### Table of electron affinity, minimum direct gap and ionisation energy: films that contain sulfur

Calculated with HSE03 in VASP: electron affinity, minimum direct gap and ionisation energy of 12 films that contain sulfur. Geometries were taken from PBEsol relaxations done before these calculations.

| crystal | crystal structure | film | electron affinity (eV) | minimum direct gap (eV) | ionisation energy (eV) |
|---|---|---|---|---|---|
| In2CS(11-20) | P3m1 | 7.6 Å | 4.174 | 1.05 | 5.17 |
| HgS(110) | zinc blende | 12.5 Å | 4.902 | 1.05 | 5.95 |
| CdS(11-20) | – | 8 Å, S at the surface | 3.903 | 2.72 | 6.63 |
| CaS(001) | rock salt | 8.5 Å | 1.974 | 3.33 | 5.31 |
| Na2SO4(010) | Fddd | 9.8 Å | 1.856 | 5.86 | 7.72 |
| Be3CdSeS3(11-20) | R3m | 3.6 Å | 2.897 | 4.08 | 6.97 |
| CdZnS2(11-20) | P3m1 | 7.9 Å | 3.576 | 3.09 | 6.67 |
| TiS2(110) | I-42d | 9.5 Å | 5.003 | 1.92 | 6.91 |
| Zn3BeSeS3(11-20) | P3m1 | 9.4 Å | 2.849 | 3.44 | 6.28 |
| TiSnS4(110) | Imma | 7.5 Å | 5.284 | 1.21 | 6.48 |
| LiAlS2(11-20) | P3m1 | 9.4 Å | 3.485 | 3.36 | 6.55 |
| Cd2SnPb2S5(11-20) | R3m | 8.0 Å | 3.270 | 1.84 | 5.11 |

Crystals with a larger minimum direct gap mostly have a smaller electron affinity. The tendency does not always hold. For CdS(11-20), the minimum direct gap is larger than for Cd2SnPb2S5(11-20) (2.72 eV against 1.84 eV), and still its electron affinity is larger (3.903 eV against 3.270 eV). The same break shows for Be3CdSeS3(11-20) against CaS(001). With the larger minimum direct gap, 4.08 eV against 3.33 eV, Be3CdSeS3(11-20) still has an electron affinity that is larger, 2.897 eV against 1.974 eV. With minimum direct gap values of 3.33 eV and 3.36 eV, CaS(001) and LiAlS2(11-20) are almost alike. In electron affinity they are not: 1.974 eV against 3.485 eV.